Crystals of four elements: longitudinal speed of sound, Poisson's ratio and density

These are calculated values, not measured ones: longitudinal speed of sound, Poisson's ratio and density for 13 crystals of four elements, computed with MACE-MPA-0 using MACE.

```
crystal     structure  longitudinal speed of sound (km/s)  Poisson's ratio  density (g/cm³)
Na5InSe2S2       P2_1                                3.45             0.32             2.91
Cd4TeSeS2        C2/m                                3.61             0.31             6.35
YInSeO            R3m                                3.98             0.29             5.29
Zr2HfVS8         C2/m                                4.07             0.27             4.13
CoNiCuSn       P2_1/m                                4.76             0.35             9.34
ZnCdW2O8           P2                                4.77             0.35             7.46
NiPdSiGe       Pmn2_1                                5.19             0.33             7.77
NbAlCoCu         P4mm                                5.91             0.30             7.50
Sc3GaIn2N6         Cm                                6.20             0.33             4.95
V2SiS2N2        P-6m2                                7.39             0.31             4.50
ZrNbVN3          I4mm                                7.59             0.34             7.02
VAlNi2O6           R3                                7.78             0.31             5.01
V3CrMoN5         P3m1                                8.06             0.31             6.90
```

The longitudinal speed of sound ranges from 3.45 km/s for Na5InSe2S2 up to 8.06 km/s for V3CrMoN5. In this table the longitudinal speed of sound and the density show no clear relation.